Crystals that contain indium: mean nearest-neighbour distance and minimum direct gap

This table holds calculated mean nearest-neighbour distance and minimum direct gap for 13 crystals that contain indium. The calculations used WC and were run in SIESTA. Unlike the other columns, the mean atomic mass follows directly from the formula.

| crystal | structure | mean nearest-neighbour distance (Å) | minimum direct gap (eV) | mean atomic mass (u) |
|---|---|---|---|---|
| InTl2I3 | Cmmm | 3.581 | 1.3 | 150.7 |
| AlIn2SbP2 | Imm2 | 2.542 | 0.3 | 73.4 |
| Al2GaInSbAsP2 | Pm | 2.457 | 0.2 | 62.1 |
| AlIn3P4 | R3m | 2.484 | 1.0 | 61.9 |
| CuInS2 | P3m1 | 2.342 | 0.4 | 60.6 |
| AlIn5N6 | P31m | 2.055 | 0.3 | 57.1 |
| GaIn2N3 | Immm | 2.221 | 0.2 | 56.9 |
| ZnIn2O4 | spinel | 2.076 | 1.2 | 51.3 |
| AlInS3 | R-3 | 2.440 | 1.5 | 47.6 |
| GaInO3 | P6_3/mmc | 2.004 | 1.5 | 46.5 |
| ScInCu2O4 | P-3m1 | 1.910 | 1.0 | 43.9 |
| ScInO3 | P6_3/mmc | 2.084 | 2.2 | 41.6 |
| ScZnInO4 | R3m | 2.032 | 1.8 | 41.3 |

The mean nearest-neighbour distance ranges from 1.910 Å for ScInCu2O4 to 3.581 Å for InTl2I3. Crystals with a higher mean atomic mass mostly have a larger mean nearest-neighbour distance as well. The tendency does not hold for AlIn5N6 and AlInS3. Here AlIn5N6 has the higher mean atomic mass, 57.1 u against 47.6 u, but a smaller mean nearest-neighbour distance, 2.055 Å against 2.440 Å.